**A table of films that contain tin with their work function and surface energy**

Calculations with PBEsol in VASP 6.6.1 supply the work function and surface energy of 11 films that contain tin, and these values make up the table below.

| crystal | crystal structure | film | work function (eV) | surface energy (J/m²) |
|---|---|---|---|---|
| NiSnSb2(11-20) | R3m | 6.3 Å | 4.445 | 0.332 |
| Li2Sn5(100) | P4/mbm | 5.1 Å | 3.797 | 0.512 |
| InAgSn(010) | Amm2 | 6.9 Å | 4.154 | 0.618 |
| InAg2Sn(010) | P2_1/m | 4.9 Å | 4.315 | 0.622 |
| BaZn2Sn2(100) | P4/nmm | 7.1 Å | 3.899 | 0.692 |
| CuAg2Sn(010) | Pm | 6.9 Å | 4.564 | 0.838 |
| InPtSn(010) | Pmmn | 6.8 Å | 4.474 | 0.911 |
| CrSnO4(100) | Cmmm | 6.5 Å | 6.945 | 0.966 |
| InNiAuSn(11-20) | P3m1 | 8.3 Å | 4.457 | 1.071 |
| Sc2Ni2SnTe(11-20) | R3m | 6.4 Å | 3.942 | 1.479 |
| Zr2AuIrSn2(11-20) | R3m | 11.3 Å | 4.290 | 1.869 |

The work function ranges from 3.797 eV for Li2Sn5(100) to 6.945 eV for CrSnO4(100). No clear tendency links the surface energy with the work function in this set of crystals.